**Table of effective electron mass, band gap and effective hole mass for crystals that contain indium**

Effective electron mass, band gap and effective hole mass, calculated with revPBE+D3(BJ) in CP2K 2026.2, for 14 crystals that contain indium. Values are below. Band gaps from revPBE+D3(BJ) are usually smaller than measured ones.

| crystal | structure | electron mass (mₑ) | band gap (eV) | hole mass (mₑ) |
|---|---|---|---|---|
| Ga4InAs3P2 | R3m | 0.050 | 0.65 | 0.114 |
| Al2InSb2As | P3m1 | 0.056 | 0.48 | 0.129 |
| AlGaIn4As2P4 | Cm | 0.063 | 0.73 | 0.139 |
| AlIn6P7 | R3m | 0.080 | 0.93 | 0.183 |
| AlIn2AsP2 | Cm | 0.091 | 1.04 | 0.188 |
| Ga4InN5 | I-4m2 | 0.115 | 0.99 | 0.288 |
| AlGa2InS6 | R3 | 0.116 | 1.15 | 0.637 |
| Al3In2As3P2 | Imm2 | 0.122 | 1.43 | 0.223 |
| AlGa3In2P6 | Cm | 0.146 | 1.38 | 0.232 |
| Ga4InP5 | I-4m2 | 0.147 | 1.51 | 0.218 |
| AlGaIn2O6 | R3 | 0.226 | 2.04 | 1.741 |
| AlGa2InAsP3 | Pm | 0.228 | 1.05 | 0.205 |
| AlInS3 | Cm | 0.359 | 0.79 | 0.674 |
| Cs2LiInCl6 | P4/mmm | 0.627 | 0.66 | 1.847 |

- The effective hole mass of Cs2LiInCl6 is the largest here, 1.847 mₑ. That of Ga4InAs3P2 is the smallest, 0.114 mₑ.
- Most crystals here follow one pattern. The larger the effective hole mass, the larger the effective electron mass. A few break it.
- AlGa2InS6 and AlGa2InAsP3 go against this. Effective hole mass: 0.637 mₑ for AlGa2InS6, 0.205 mₑ for AlGa2InAsP3. Effective electron mass: 0.116 mₑ for AlGa2InS6, 0.228 mₑ for AlGa2InAsP3. So AlGa2InS6 has the larger effective hole mass but the smaller effective electron mass.
- Split the table. The 8 crystals that contain phosphorus have a mean effective hole mass of 0.188 mₑ. The remaining ones have 0.886 mₑ.